### Crystals that contain tin: longitudinal speed of sound, mean nearest-neighbour distance and formation energy

Set out below are the longitudinal speed of sound, mean nearest-neighbour distance and formation energy of 14 crystals that contain tin. Every value was calculated with MACE 0.3.16, using MACE-MPA-0+D3(BJ).

| crystal | structure | longitudinal speed of sound (km/s) | mean nearest-neighbour distance (Å) | formation energy (eV/atom) |
|---|---|---|---|---|
| SnSiO4 | C222_1 | 2.7 | 1.693 | -2.2365 |
| SnSiO4 | I-4 | 3.7 | 1.693 | -2.2308 |
| Si3Ge6SnPb2 | P31m | 4.0 | 2.496 | 0.1869 |
| CdSnO3 | C2/m | 4.3 | 2.064 | -1.5834 |
| Zn4Sn4SbP7 | P1 | 4.9 | 2.422 | -0.1307 |
| ZnSnO3 | P2/c | 5.2 | 2.017 | -1.6224 |
| BaZrHfSnO6 | Fmm2 | 5.7 | 2.171 | -3.1107 |
| Na2ZnSnO4 | P-1 | 5.9 | 2.170 | -1.8631 |
| Ba2ZrSnO6 | P4/mmm | 6.3 | 2.259 | -2.9717 |
| KLaHfSnO6 | P4/mmm | 6.4 | 2.199 | -2.9627 |
| SnO2 | rutile | 6.6 | 2.074 | -1.9366 |
| Zr2GeSnO8 | I-42m | 7.1 | 1.965 | -2.7027 |
| SnSiO4 | F-43m | 7.3 | 1.668 | -2.1101 |
| Si3SnC4 | P-43m | 8.6 | 1.935 | 0.0116 |

As far as these crystals are concerned, the mean nearest-neighbour distance and the longitudinal speed of sound seem to vary independently.